**Overview of point defects in crystals that contain carbon with calculated density of states near the Fermi level, maximum shift of a host atom and outward shift of the neighbours**

Below are 18 point defects in crystals that contain carbon, each with its density of states near the Fermi level, maximum shift of a host atom and outward shift of the neighbours as calculated with PBEsol in VASP 6.6.1.

```
crystal,crystal structure,defect,DOS within 0.4 eV of the Fermi level (states/eV per atom),max. shift of a host atom (Å),mean outward shift of neighbours (Å)
NbSi2C3,P3m1,"C-on-Si antisite (site 1 of 2), cell of 24 atoms",0.3,0.419,-0.2
Si5GeSnC5,P3m1,"C vacancy (site 3 of 5), cell of 35 atoms",0.2,0.763,-0.1
TaNbCN,P3m1,"N vacancy (next to 6 Nb), cell of 31 atoms",0.3,0.037,0.0
TaW2CN2,P3m1,"N vacancy (next to 3 Ta and 3 W), cell of 23 atoms",0.3,0.058,0.0
In4CN3,Pm-3m,"N-on-C antisite, cell of 32 atoms",0.3,0.024,0.0
Zr2HfAlC4,Pmmm,"Zr-on-Hf antisite, cell of 32 atoms",0.4,0.019,0.0
ZrTa2C3,I4/mmm,"Zr vacancy, cell of 29 atoms",0.3,0.071,0.0
HfNb2CN2,P-3m1,"Nb vacancy, cell of 23 atoms",0.3,0.104,0.0
TaNbC2,R-3m,"Nb vacancy, cell of 27 atoms",0.3,0.098,0.0
TaNbVC3,P3m1,"V vacancy, cell of 23 atoms",0.3,0.100,0.0
TaWSiC,C2/m,"Ta vacancy (16-fold site), +1.2% biaxial strain in the (001) plane, cell of 23 atoms",0.4,0.133,0.0
HfTa2C3,P-3m1,"Ta vacancy, cell of 23 atoms",0.3,0.067,0.1
Zr6CN5,P-3m1,"N vacancy (site 3 of 3), cell of 35 atoms",0.3,0.072,0.1
Nb2CN,P-3m1,"Nb vacancy, cell of 35 atoms",0.4,0.118,0.1
ZrHf3C2N2,I4/mmm,"Zr vacancy, cell of 31 atoms",0.2,0.087,0.1
WMoSiC,P3m1,"W vacancy, cell of 35 atoms",0.5,0.168,0.1
Sc2BC2,I4/mmm,"B-on-C antisite, −0.75% biaxial strain in the (001) plane, cell of 25 atoms",0.4,0.122,0.1
NbSiC2,R3m,"Si vacancy, cell of 27 atoms",0.3,0.401,0.4
```

The maximum shift of a host atom ranges from 0.019 Å for the Zr-on-Hf antisite in Zr2HfAlC4 to 0.763 Å for the C vacancy in Si5GeSnC5. Sorting by maximum shift of a host atom leaves the density of states near the Fermi level without a recognizable pattern. For the 5 crystals that contain silicon, the mean maximum shift of a host atom comes to 0.377 Å. The remaining crystals average 0.075 Å.